Minimum direct gaps for a set of crystals that contain tellurium

We report calculated minimum direct gaps for 12 crystals that contain tellurium. Calculations used MS2 in GPAW 26.7.0. The calculations used structures relaxed at the PBE level. Mean atomic mass is determined by the formula and was not computed.

```
crystal     structure  mean atomic mass (u)  minimum direct gap (eV)
MnTe        NiAs type                  91.3                    0.888
B2TeS2         I4_1md                  42.7                    2.372
Y2MgTe4         P-6m2                 101.8                    1.339
Mg2HgTe2Se      I-4m2                  97.2                    1.085
GaCuTe2         I-42d                  97.1                    0.390
KNaTe            Pnma                  63.2                    2.548
Mg3TeSeS         P3m1                  51.9                    2.028
Zn2TeSe          P3m1                  84.3                    0.718
Cd2HgTe2Se      I-4m2                 126.6                    0.172
LiInTe2         I-42d                  94.2                    1.770
ZnCd3Te4         P3m1                 114.1                    0.862
Cd2TeSe          P3m1                 107.8                    0.467
```

Crystals with a higher mean atomic mass tend to have a smaller minimum direct gap. Y2MgTe4 deviates from this trend: its mean atomic mass (101.8 u) exceeds that of Zn2TeSe (84.3 u), yet its minimum direct gap (1.339 eV) is larger than that of Zn2TeSe (0.718 eV).